### Calculated maximum gap near the Fermi level, change in volume per atom, substitution energy and distance to the site's neighbours for cadmium-doped crystals

I calculated the maximum gap near the Fermi level, change in volume per atom, substitution energy and distance to the site's neighbours of 17 cadmium-doped crystals with r2SCAN, using the unnamed plane-wave code, and the values are collected in the table below.

```
crystal       crystal structure                      defect  max. gap near the Fermi level (eV)  change in volume (%)  substitution energy (eV)  mean distance to neighbours (Å)
ZnH4SeN2                   P2_1  Cd-doped, cell of 32 atoms                                2.75                 3.785                      0.39                            2.327
Si3N4                    P6_3/m  Cd-doped, cell of 42 atoms                                4.26                 3.628                      8.64                            2.076
Cu3PSe4                  Pmn2_1  Cd-doped, cell of 32 atoms                                0.22                 3.056                      0.14                            2.656
GaCuSe2                   I-42d  Cd-doped, cell of 40 atoms                                0.42                 2.868                      0.80                            2.634
ZnO                   rock salt  Cd-doped, cell of 32 atoms                                1.19                 2.271                      1.06                            2.255
GaN                 zinc blende  Cd-doped, cell of 32 atoms                                1.89                 2.197                      3.93                            2.174
ScGaO3                       Cm  Cd-doped, cell of 30 atoms                                3.24                 2.177                      7.88                            2.307
ZnCN2                     I-42d  Cd-doped, cell of 48 atoms                                3.66                 2.011                      0.78                            2.211
ZnSnAs2                   I-42d  Cd-doped, cell of 32 atoms                                0.26                 1.479                      0.35                            2.614
MgZn3Te4                   Pmm2  Cd-doped, cell of 32 atoms                                1.90                 1.348                      0.05                            2.809
AlAgHg2S4                 I-42m  Cd-doped, cell of 40 atoms                                0.80                 1.282                     -0.20                            2.575
La2Zn2SbAsO2               P4mm  Cd-doped, cell of 32 atoms                                0.55                 1.123                      0.29                            2.863
ZrO2                   P4_2/nmc  Cd-doped, cell of 48 atoms                                4.30                 0.805                     11.60                            2.190
Sc3In2N5                   C2/m  Cd-doped, cell of 30 atoms                                2.04                 0.332                      1.82                            2.375
Mg2InAgTe4                I-42m  Cd-doped, cell of 40 atoms                                1.62                -0.154                      0.92                            2.827
In3AgP2Se2                P-4m2  Cd-doped, cell of 32 atoms                                0.56                -0.386                      0.86                            2.556
ZnHg2Te3                     C2  Cd-doped, cell of 24 atoms                                0.77                -1.517                     -0.48                            2.783
```

- Cd-doped ZrO2 comes out on top in substitution energy at 11.60 eV, while Cd-doped ZnHg2Te3 sits at the bottom with -0.48 eV.
- As far as I can see, substitution energy tends to drop as distance to the site's neighbours rises in this set.
- I'd point out Cd-doped Mg2InAgTe4 and Cd-doped AlAgHg2S4 as a counterexample. Cd-doped Mg2InAgTe4 has a distance to the site's neighbours of 2.827 Å and Cd-doped AlAgHg2S4 one of 2.575 Å, while their substitution energies are 0.92 eV and -0.20 eV, so the substitution energy of Cd-doped Mg2InAgTe4 is higher.
- Cd-doped ZnCN2 and Cd-doped ZrO2 have nearly the same distance to the site's neighbours (2.211 Å and 2.190 Å), but their substitution energies differ clearly: 0.78 eV and 11.60 eV.
- The 4 crystals that contain oxygen have a mean substitution energy of 5.21 eV. For the others it is 1.38 eV.

These are neutral defects, with energies referred to the pure elements for the atoms added or removed.